For this part of the report we calculated the c-axis phonon-limited electron mobility at 300 K, static permittivity and elastic constant C11 of 6 crystals of three elements using PBEsol in Quantum ESPRESSO, and the results are collected in the table. Mobilities combine HSE06 bands (VASP) with GGA electron–phonon couplings (Quantum ESPRESSO).

\begin{tabular}{lrrrr}
\hline
crystal & structure & c-axis phonon-limited electron mobility at 300 K (cm²/(V s)) & static relative permittivity & C11 (GPa) \\
\hline
Y2InN3 & P-3m1 & 178 & 43 & 328.03 \\
Al2InN3 & P-3m1 & 518 & 26 & 460.36 \\
Al2GaN3 & I4/mmm & 261 & 24 & 574.57 \\
GeSnO4 & I-4m2 & 258 & 14 & 292.72 \\
YGaN2 & P-4m2 & 531 & 14 & 225.21 \\
MgZnSe2 & P3m1 & 412 & 9 & 82.38 \\
\hline
\end{tabular}

Looking at the static permittivity, the two ends are Y2InN3 (43) and MgZnSe2 (9). When we compare the static permittivity with the elastic constant C11, we see that a higher static permittivity usually comes with a higher elastic constant C11. This does not hold for Y2InN3 and Al2GaN3, though: the static permittivity of Y2InN3 is higher (43 compared with 24), yet its elastic constant C11 is lower than that of Al2GaN3 (328.03 GPa compared with 574.57 GPa).